# A look at linear thermal expansion coefficient at 300 K, heat capacity at 300 K, bulk modulus and Grüneisen parameter in crystals that contain potassium

For 7 crystals that contain potassium, we calculated the linear thermal expansion coefficient at 300 K, heat capacity at 300 K, bulk modulus and Grüneisen parameter. The calculations used PBE and were carried out in Quantum ESPRESSO.

```
crystal	linear thermal expansion at 300 K (×10⁻⁶/K)	isobaric heat capacity at 300 K (J/(K·mol of atoms))	bulk modulus (GPa)	Grüneisen parameter at 300 K
KZnF3 (cubic perovskite)	16.30	23.25	71.4	1.30
KI (rock salt)	44.46	26.30	11.0	1.65
RbKCl2 (P4/mmm)	41.88	26.01	15.5	1.67
K2O (antifluorite)	35.12	24.93	28.1	1.69
KMgH3 (cubic perovskite)	19.43	14.81	35.2	1.11
RbKMg2F6 (Fm-3m)	20.42	22.65	65.5	1.51
KMgF3 (cubic perovskite)	19.60	22.40	66.7	1.44
```

- The bulk modulus spans a range from 11.0 GPa for KI to 71.4 GPa for KZnF3.
- There is a clear tendency here. The linear thermal expansion coefficient at 300 K is usually smaller when the bulk modulus is higher.
- The tendency does not hold for RbKMg2F6 and KMgH3. Of the two, RbKMg2F6 has the higher bulk modulus, at 65.5 GPa compared with 35.2 GPa. But its linear thermal expansion coefficient at 300 K of 20.42 ×10⁻⁶/K is larger than the 19.43 ×10⁻⁶/K of KMgH3.
- Among the crystals, 3 contain fluorine. Their mean bulk modulus is 67.9 GPa, compared with 22.5 GPa for the others.